## Calculated values of lattice parameter a, transverse speed of sound and Poisson's ratio for crystals of space group P2_1 that contain silicon

Using SevenNet with SevenNet-l3i5, I obtained the lattice parameter a, transverse speed of sound and Poisson's ratio of 9 crystals of space group P2_1 that contain silicon, listed in the table below.

```json
[
  {"crystal": "HfSi2SnO8", "a (Å)": 5.58, "transverse speed of sound (km/s)": 2.318, "Poisson's ratio": 0.073},
  {"crystal": "SiGeP2O", "a (Å)": 5.93, "transverse speed of sound (km/s)": 2.550, "Poisson's ratio": 0.160},
  {"crystal": "TiSiN2O", "a (Å)": 5.64, "transverse speed of sound (km/s)": 3.945, "Poisson's ratio": 0.329},
  {"crystal": "Ru2SiGe", "a (Å)": 4.81, "transverse speed of sound (km/s)": 2.347, "Poisson's ratio": 0.346},
  {"crystal": "NiRuSiGe", "a (Å)": 4.71, "transverse speed of sound (km/s)": 2.547, "Poisson's ratio": 0.361},
  {"crystal": "NiRuSi2", "a (Å)": 4.59, "transverse speed of sound (km/s)": 2.930, "Poisson's ratio": 0.367},
  {"crystal": "CoIrSiGe", "a (Å)": 4.63, "transverse speed of sound (km/s)": 2.045, "Poisson's ratio": 0.373},
  {"crystal": "CoNiSiGe", "a (Å)": 4.56, "transverse speed of sound (km/s)": 2.504, "Poisson's ratio": 0.378},
  {"crystal": "CoIrSi2", "a (Å)": 4.57, "transverse speed of sound (km/s)": 2.288, "Poisson's ratio": 0.393}
]
```

There is a general tendency for the Poisson's ratio to be lower when the lattice parameter a is larger. For SiGeP2O and HfSi2SnO8, the trend is reversed: SiGeP2O has the larger lattice parameter a of the two (5.93 Å and 5.58 Å), but the Poisson's ratio of SiGeP2O (0.160) is higher than that of HfSi2SnO8 (0.073).